## Calculated work function and density of states near the Fermi level of films that contain nickel

For 12 films that contain nickel, the work function and density of states near the Fermi level were calculated with PBEsol using VASP. The results are given below.

```
crystal          crystal structure                     film  work function (eV)  DOS within 0.2 eV of the Fermi level (states/eV per atom)
Al2NiPt(100)                  P2_1                   14.2 Å               4.546                                                      0.273
Ni2PdSi3(010)                    –  10 Å, Pd at the surface               4.946                                                      0.313
NiPt2IrSi4(110)                  –   9 Å, Ir at the surface               5.050                                                      0.335
In3Ni2(0001)                 P-3m1                   15.8 Å               4.250                                                      0.371
CoNi2Si6(11-20)              P-3m1                    3.8 Å               4.679                                                      0.426
LiNiSeS(11-20)                P3m1                    6.9 Å               4.900                                                      0.521
Ni3Sn4(110)                   C2/m                   11.4 Å               4.481                                                      0.602
NiCuSe2S2(110)                P2/m                    5.8 Å               5.093                                                      0.604
Fe2NiPt3(110)                    –  11 Å, Ni at the surface               5.156                                                      0.783
TlNi2S2(100)                I4/mmm                    7.4 Å               4.636                                                      0.975
Fe4Ni(100)                    C2/m                   17.2 Å               4.242                                                      1.131
AlNi3(311)              Cu3Au type                    5.3 Å               4.579                                                      1.157
```

The density of states near the Fermi level varies without clear dependence on the work function in this table.